## Crystals that contain aluminium: elastic constant C13, basal-plane Drude plasma energy, basal-plane product of resistivity and mean free path and band gap

Below are the elastic constant C13, basal-plane Drude plasma energy, basal-plane product of resistivity and mean free path and band gap of 13 crystals that contain aluminium, as calculated using PBEsol in VASP.

```
crystal    structure  C13 (GPa)  basal-plane Drude plasma energy (eV)  basal-plane product of resistivity and mean free path (×10⁻¹⁶ Ω m²)  band gap (eV)
Al2CuRu3       P-3m1        118                                 5.000                                                                  7.0          0.000
AlAg        I4_1/amd         76                                 8.300                                                                  8.1          0.000
ZrAl          P4/mmm         84                                 5.658                                                                  8.4          0.000
TaAlIr2       P4/mmm        194                                 6.639                                                                  8.7          0.000
Al3Ni2Ru      P4/mmm        125                                 5.861                                                                  8.8          0.000
Al2Cu          P-3m1         87                                 8.277                                                                  9.0          0.000
Al2Ru         P4/mmm         90                                 6.914                                                                  9.3          0.000
Ta3AlRu2      P4/mmm        143                                 4.607                                                                  9.7          0.000
Al2Cu         P4/mmm         70                                 7.530                                                                 10.3          0.000
Al2NiRu       P4/mmm        126                                 5.287                                                                 10.4          0.000
TaAlRhRu        P4mm        201                                 4.841                                                                 10.9          0.000
Al3NiPtIr       P4mm        187                                 5.386                                                                 11.7          0.000
AlCuPt2       P4/mmm        185                                 3.706                                                                 23.8          0.000
```

The elastic constant C13 ranges from 70 GPa for Al2Cu (P4/mmm) to 201 GPa for TaAlRhRu. A higher basal-plane Drude plasma energy tends to go with a lower elastic constant C13, although not in every case. TaAlIr2 and Al2CuRu3 are an exception: the basal-plane Drude plasma energy of TaAlIr2 is higher (6.639 eV against 5.000 eV), but its elastic constant C13 of 194 GPa is higher than that of Al2CuRu3 (118 GPa). For the 3 entries that contain tantalum, the mean elastic constant C13 is 179 GPa. The remaining entries have a mean of 115 GPa.